# Calculated elastic constant C44 and elastic constant C13 of crystals of space group I-4

Table entries give the elastic constant C44 and elastic constant C13 for 14 crystals of space group I-4. These values come from PBEsol calculations carried out in the unnamed plane-wave code.

| crystal | C44 (GPa) | C13 (GPa) |
|---|---|---|
| ScNbS4 | 7.18 | 11.28 |
| Sc2CuAgS4 | 9.66 | 69.92 |
| LiIn2AgSe4 | 19.70 | 36.34 |
| Cd4HgTe5 | 19.89 | 35.86 |
| Ga2CdSe4 | 30.15 | 30.77 |
| AlGaCdSe4 | 30.27 | 30.74 |
| Mg2GeSnAs4 | 32.89 | 44.68 |
| BeSO4 | 33.65 | 25.07 |
| ZnAlGaSe4 | 36.12 | 33.21 |
| YV2InO8 | 41.26 | 111.35 |
| Ba2SiGeN4 | 60.83 | 99.47 |
| Ca2SiGeN4 | 96.29 | 99.74 |
| Cd2SiGeN4 | 115.75 | 145.10 |
| Mg2SiSnN4 | 123.21 | 130.14 |

The elastic constant C44 ranges from 7.18 GPa for ScNbS4 to 123.21 GPa for Mg2SiSnN4. Crystals with a higher elastic constant C13 tend to have a higher elastic constant C44 as well. The tendency does not hold for Sc2CuAgS4 and BeSO4. Of the two, Sc2CuAgS4 has the higher elastic constant C13, at 69.92 GPa compared with 25.07 GPa. Its elastic constant C44, however, is lower: 9.66 GPa compared with 33.65 GPa. Among the 4 entries that contain silicon, the mean elastic constant C44 is 99.02 GPa. Among the other entries, it is 26.08 GPa.